## Mean nearest-neighbour distance, density of states near the Fermi level, work function and surface energy in a set of films with (001) faces that contain titanium

The table lists 18 films with (001) faces that contain titanium with their mean nearest-neighbour distance, density of states near the Fermi level, work function and surface energy, calculated with PBEsol in Quantum ESPRESSO 7.5.

```
crystal        crystal structure    film  mean nearest-neighbour distance (Å)  DOS within 0.2 eV of the Fermi level (states/eV per atom)  work function (eV)  surface energy (J/m²)
Ti4VCN4(001)                Immm  22.3 Å                                2.064                                                       0.43                3.40                  3.018
Ti3Sn(001)                  Cmcm   4.7 Å                                2.705                                                       1.93                4.32                  1.715
HfTi2N3(001)                Immm  13.7 Å                                2.099                                                       0.36                3.32                  2.949
ZrTi4N5(001)                Immm  15.2 Å                                2.063                                                       0.45                3.07                  2.950
TiSi2(001)                  Fddd   6.4 Å                                2.529                                                       0.87                3.85                  2.154
Zr2Ti3N5(001)               C2/m   9.8 Å                                2.052                                                       0.43                2.26                  2.152
LaTiO3(001)                 Pnma   8.3 Å                                2.029                                                       0.48                2.69                  1.260
TiPdSi2(001)              P2_1/m  13.7 Å                                2.424                                                       0.56                4.95                  2.078
Ti2NbN3(001)                Immm   9.1 Å                                2.060                                                       0.43                3.53                  2.752
Hf2TiC3(001)                Immm   9.6 Å                                2.160                                                       0.26                3.36                  3.796
TiN(001)               rock salt  14.7 Å                                2.070                                                       0.45                2.92                  1.542
TiAu4(001)                  I4/m   4.0 Å                                2.659                                                       0.67                5.06                  1.626
HfTiSi4(001)                P2/c   6.3 Å                                2.445                                                       0.44                4.29                  2.315
Ti2N(001)               I4_1/amd   4.4 Å                                2.076                                                       0.55                3.37                  1.980
Ti(001)                      fcc  18.3 Å                                2.814                                                       1.85                4.16                  1.784
Ti3CN2(001)               I4/mmm  19.1 Å                                2.087                                                       0.34                3.03                  1.352
Ti4NbN5(001)                Immm  15.0 Å                                2.052                                                       0.42                3.10                  2.856
TiSi(001)                   Pnma   7.4 Å                                2.441                                                       1.04                4.12                  2.710
```

- A larger work function tends to go with a larger mean nearest-neighbour distance in this table.
- Ti2NbN3(001) and Ti3CN2(001) go against this tendency: Ti2NbN3(001) has the larger work function (3.53 eV against 3.03 eV), yet its mean nearest-neighbour distance, 2.060 Å, is smaller than that of Ti3CN2(001), 2.087 Å.
- Ti4VCN4(001) and HfTi2N3(001) also do not follow the rule. Judged by work function, Ti4VCN4(001) ranks above HfTi2N3(001) (3.40 eV against 3.32 eV), whereas its mean nearest-neighbour distance is smaller than that of HfTi2N3(001), at 2.064 Å compared with 2.099 Å.